For this entry we calculated the volume per atom and density of 6 crystals that contain selenium, using PET-MAD-S 1.6 as implemented in UPET.

| crystal | structure | volume per atom (Å³) | density (g/cm³) |
|---|---|---|---|
| OsSe2 | Pa-3 | 17.945 | 10.7 |
| Ag2Se | antifluorite | 21.910 | 7.4 |
| In2CuAgSe2S2 | P-4 | 24.457 | 5.3 |
| GaCuTeSe | I2_12_12_1 | 24.569 | 5.7 |
| Zn3Cd2PbSe6 | Cm | 26.073 | 5.8 |
| CaZnSeS | R3m | 26.856 | 3.3 |

Crystals with a larger volume per atom tend to have a lower density, though this is a tendency and not a strict rule. An exception to watch for is Zn3Cd2PbSe6. Its volume per atom of 26.073 Å³ is above the 24.457 Å³ of In2CuAgSe2S2, and still its density (5.8 g/cm³) is higher than that of In2CuAgSe2S2 (5.3 g/cm³).

For Zn3Cd2PbSe6 the atoms take up more room than for In2CuAgSe2S2, yet Zn3Cd2PbSe6 is denser. The reason is that its atoms are heavier on average, 92 u compared with 78 u, and density is mean atomic mass over volume per atom. The largest volume per atom belongs to CaZnSeS, with 26.856 Å³, and the smallest volume per atom to OsSe2, with 17.945 Å³.